# Table of formation energy and volume per atom for crystals that contain sulfur

The table below gives the formation energy and volume per atom of 8 crystals that contain sulfur, calculated with PBE+D3(BJ) in the unnamed plane-wave code.

| crystal | structure | formation energy (eV/atom) | volume per atom (Å³) |
|---|---|---|---|
| HgSO4 | Pmn2_1 | -1.0710 | 13.162 |
| CaS3N | R-3 | -0.5150 | 18.883 |
| Pt2Mo2TeSe4S3 | P3m1 | -0.3133 | 19.582 |
| Al8Se5S3 | P3m1 | -0.7480 | 23.359 |
| Sn2Se3S | P-3m1 | -0.1953 | 23.579 |
| ZrHf4Se8S2 | P3m1 | -1.4009 | 23.746 |
| ZrHf3TeSe3S4 | Cm | -1.4408 | 23.775 |
| Sb4Te3S3 | P2/m | -0.2008 | 27.536 |

The formation energy runs from -1.4408 eV/atom for ZrHf3TeSe3S4 up to -0.1953 eV/atom for Sn2Se3S. If you look for a link between formation energy and volume per atom in these data, you will not find a clear one.